Table of mean nearest-neighbour distance and formation energy for crystals that contain bismuth

Calculations with r2SCAN in the unnamed code gave the mean nearest-neighbour distance and formation energy of 9 crystals that contain bismuth. The table shows the results. The mean atomic mass is not a calculated result. It follows from the formula.

| crystal | structure | mean nearest-neighbour distance (Å) | formation energy (eV/atom) | mean atomic mass (u) |
|---|---|---|---|---|
| CuAuSnBi | P3m1 | 2.705 | 0.0024 | 147 |
| K3Ag3Bi2 | P-6m2 | 3.080 | −0.0311 | 107 |
| GeBi2Te2S2 | Imm2 | 2.680 | −0.1573 | 116 |
| In2AgBiSe2 | I-4m2 | 2.703 | −0.3242 | 117 |
| Bi4S3O3 | P2/m | 2.493 | −0.5851 | 98 |
| CdBi2O6 | Pmn2_1 | 2.113 | −0.8941 | 70 |
| Y4BiSb3 | Pm-3m | 3.118 | −1.3488 | 116 |
| LuAlBi2O6 | P4/mmm | 2.089 | −2.0120 | 72 |
| YAl2BiO6 | I-42m | 1.990 | −2.9090 | 45 |

- There is a trend between the mean atomic mass and the formation energy. Crystals with a higher mean atomic mass mostly show a higher formation energy.
- In2AgBiSe2 and K3Ag3Bi2 break the pattern. The mean atomic mass is 117 u for In2AgBiSe2 and 107 u for K3Ag3Bi2. The formation energy is −0.3242 eV/atom for In2AgBiSe2 and −0.0311 eV/atom for K3Ag3Bi2, so that of In2AgBiSe2 is lower.
- Y4BiSb3 and Bi4S3O3 are another exception. Y4BiSb3 has the higher mean atomic mass, with 116 u against 98 u. Yet its formation energy is lower than that of Bi4S3O3, with −1.3488 eV/atom against −0.5851 eV/atom.
- The formation energy ranges from −2.9090 eV/atom for YAl2BiO6 to 0.0024 eV/atom for CuAuSnBi.
- The mean formation energy is −1.6000 eV/atom for the 4 crystals that contain oxygen. It is −0.3718 eV/atom for the remaining ones.